For 10 crystals that contain chlorine, the formation energy and band gap were calculated with PBE using GPAW. The results are tabulated below.

```
crystal,formation energy (eV/atom),band gap (eV)
Rb2CuBiCl6 (P4/mmm),-1.25,0.000
K2NbBr3Cl3 (R3m),-1.51,0.000
Cu2BrCl (P3m1),-0.36,0.442
Cs4NbBiBr3Cl9 (Cm),-1.59,0.520
Cs2InBiBrCl5 (I4mm),-1.44,1.377
Mg2Cd2P2BrCl (C2),-0.74,1.719
Na2YAuCl6 (Fm-3m),-1.50,1.889
Sr2CaCl6 (I4/mmm),-2.30,4.134
CaCl2 (fluorite),-2.40,4.870
CaClF (P6_3/mmc),-3.11,5.540
```

Of all entries, Cu2BrCl gave the highest formation energy (-0.36 eV/atom) and CaClF the lowest (-3.11 eV/atom). The formation energy mostly fell as the band gap rose across the table. An exception appeared between Mg2Cd2P2BrCl and K2NbBr3Cl3. The band gap was 1.719 eV for Mg2Cd2P2BrCl and 0.000 eV for K2NbBr3Cl3, but the formation energy was -0.74 eV/atom and -1.51 eV/atom, so the formation energy of Mg2Cd2P2BrCl was higher. Na2YAuCl6 and Cs4NbBiBr3Cl9 did not follow the tendency either. Although Na2YAuCl6 had the larger band gap, 1.889 eV to 0.520 eV, its formation energy of -1.50 eV/atom was higher than the -1.59 eV/atom found for Cs4NbBiBr3Cl9. The 3 crystals that contain calcium had a mean formation energy of -2.60 eV/atom. The others had a mean of -1.20 eV/atom.

The band gaps here came from PBE, which usually gives values smaller than those measured.